## Computed maximum atomic spin moment and density of states near the Fermi level for crystals of space group F-43m

Below are maximum atomic spin moment and density of states near the Fermi level of 10 crystals of space group F-43m, calculated with PBEsol using FLEUR MaX-R8.1. Geometries come from an earlier relaxation with PBE.

\begin{tabular}{lrr}
\hline
crystal & max. spin moment of an atom (μB) & DOS within 0.2 eV of the Fermi level (states/eV per atom) \\
\hline
MnCoNiSi & 3.1 & 0.919 \\
GdMgHgPt & 7.0 & 0.616 \\
AlCoAgRu & 1.4 & 1.079 \\
MnCoNiSn & 3.4 & 0.871 \\
FeCoPt2 & 3.0 & 1.090 \\
GdCdHgPt & 7.0 & 0.599 \\
AlCu2Mo & 0.8 & 0.915 \\
CoNi2Mo & 0.7 & 1.173 \\
GdAgHgPt & 7.0 & 0.578 \\
GaFeNiPt & 3.0 & 0.994 \\
\hline
\end{tabular}

The 3 crystals that contain gadolinium have a mean maximum atomic spin moment of 7.0 μB, the others 2.2 μB. Crystals with a larger maximum atomic spin moment mostly have a lower density of states near the Fermi level. Compare FeCoPt2 and AlCu2Mo: the maximum atomic spin moment of FeCoPt2 is larger (3.0 μB against 0.8 μB), while its density of states near the Fermi level is higher (1.090 states/eV per atom against 0.915 states/eV per atom).